Maximum zone-centre phonon frequency without LO shift, density, volume per atom and band gap for a set of elemental crystals

Below are calculated values of maximum zone-centre phonon frequency without LO shift, density, volume per atom and band gap for 8 elemental crystals. The calculations used rev-vdW-DF2 in VASP.

| crystal | max. phonon at Γ, no LO shift (cm⁻¹) | density (g/cm³) | volume per atom (Å³) | band gap (eV) |
|---|---|---|---|---|
| As (R-3m) | 238.36 | 5.7 | 21.943 | 0.0 |
| Sn (P6_3/mmc) | 185.57 | 5.5 | 36.004 | 0.0 |
| C (Fmmm) | 1557.40 | 2.3 | 8.785 | 0.0 |
| Ge (P6_3/mmc) | 277.33 | 5.0 | 23.907 | 0.0 |
| Si (P6_3/mmc) | 500.64 | 2.3 | 20.284 | 0.4 |
| Si (diamond) | 505.35 | 2.3 | 20.291 | 0.6 |
| S (P3_221) | 478.00 | 2.3 | 23.396 | 1.8 |
| C (diamond) | 1292.73 | 3.5 | 5.680 | 4.2 |

C (Fmmm) has the highest maximum zone-centre phonon frequency without LO shift in the table, at 1557.40 cm⁻¹. Sn has the lowest, at 185.57 cm⁻¹. Where the maximum zone-centre phonon frequency without LO shift is higher, the volume per atom is mostly smaller. C (Fmmm) has a higher maximum zone-centre phonon frequency without LO shift than C (diamond), at 1557.40 cm⁻¹ against 1292.73 cm⁻¹. Yet its volume per atom is larger, at 8.785 Å³ against 5.680 Å³.